For 8 crystals of four elements, I calculated the volume per atom and density of states near the Fermi level with PBEsol in VASP. The results are in the table below.

```
crystal,structure,volume per atom (Å³),DOS within 0.2 eV of the Fermi level (states/eV per atom)
BiSb3Te5Se,Imm2,30.181,0.59
FeCu2WSb2,P4mm,15.894,0.74
TaNbWP3,Cm,15.061,0.36
Ti2TaPd3Si3,Amm2,14.602,0.48
NiCuPdSn,F-43m,14.167,0.49
WMoSi3Ge,P4mm,13.720,0.10
Mn2GaCo4Pb,R-3m,12.375,0.46
TaWCN,Pmm2,10.505,0.08
```

The highest density of states near the Fermi level belongs to FeCu2WSb2 (0.74 states/eV per atom), and the lowest density of states near the Fermi level to TaWCN (0.08 states/eV per atom). There is a general tendency for the volume per atom to be larger where the density of states near the Fermi level is higher. An exception can be seen in NiCuPdSn, whose density of states near the Fermi level (0.49 states/eV per atom) is higher than that of TaNbWP3 (0.36 states/eV per atom), while its volume per atom (14.167 Å³) is smaller than that of TaNbWP3 (15.061 Å³).

Please bear in mind that some of these crystals exist only on paper, and calculations of this kind cannot show whether all of them can be made.